Below, 10 crystals of space group I4_1/amd are listed together with their birefringence, maximum zone-centre phonon frequency without LO shift and volume per atom. All values were computed in the unnamed code with r2SCAN.

| crystal | birefringence, extraordinary less ordinary index | max. phonon at Γ, no LO shift (cm⁻¹) | volume per atom (Å³) |
|---|---|---|---|
| NbBO4 | −0.01 | 986.0 | 8.9 |
| HfSiO4 | 0.05 | 1026.2 | 10.8 |
| ZrSiO4 | 0.05 | 1011.6 | 10.9 |
| TiO2 | −0.09 | 630.9 | 11.4 |
| PaYO4 | 0.05 | 663.9 | 12.9 |
| ThGeO4 | 0.08 | 826.9 | 14.4 |
| SrCu2O2 | −0.07 | 608.7 | 14.6 |
| LaAsO4 | 0.10 | 854.4 | 15.0 |
| ThO2 | 0.06 | 499.9 | 19.8 |
| HfSiS4 | 0.23 | 586.2 | 20.9 |

Maximum zone-centre phonon frequency without LO shift and volume per atom are negatively correlated in this set: crystals whose maximum zone-centre phonon frequency without LO shift is higher mostly have a smaller volume per atom. One exception concerns LaAsO4 and TiO2. The maximum zone-centre phonon frequency without LO shift is higher for LaAsO4 (854.4 cm⁻¹) than for TiO2 (630.9 cm⁻¹), whereas the volume per atom is larger for LaAsO4 (15.0 Å³) than for TiO2 (11.4 Å³). The largest volume per atom in the table belongs to HfSiS4 (20.9 Å³), the smallest volume per atom to NbBO4 (8.9 Å³).